# Band gaps of crystals that contain rubidium, computed values

For 6 crystals that contain rubidium, the band gaps given here were obtained from PW91 calculations carried out with FLEUR MaX-R8.1. The geometries were taken from an earlier relaxation with r2SCAN. Unlike the other columns, the mean atomic mass is derived from the formula rather than calculated.

```
crystal          structure  band gap (eV)  mean atomic mass (u)
RbNbN2                R-3m           0.82                    52
RbPbCl3   cubic perovskite           2.07                    80
RbKMg2F6             Fm-3m           7.41                    29
Rb2S          antifluorite           2.04                    68
RbKCa2F6             Fm-3m           6.49                    32
RbKCd2F6             Fm-3m           3.17                    46
```

Of all the crystals in the table, RbKMg2F6 shows the largest band gap (7.41 eV) and RbNbN2 the smallest (0.82 eV). There is a general tendency for the band gap to be smaller in crystals whose mean atomic mass is higher. RbPbCl3 and RbNbN2 go against this: RbPbCl3 has the higher mean atomic mass of the two (80 u against 52 u), yet its band gap is larger (2.07 eV against 0.82 eV). Taken separately, the 3 crystals that contain potassium average 5.69 eV in band gap, and the rest average 1.64 eV.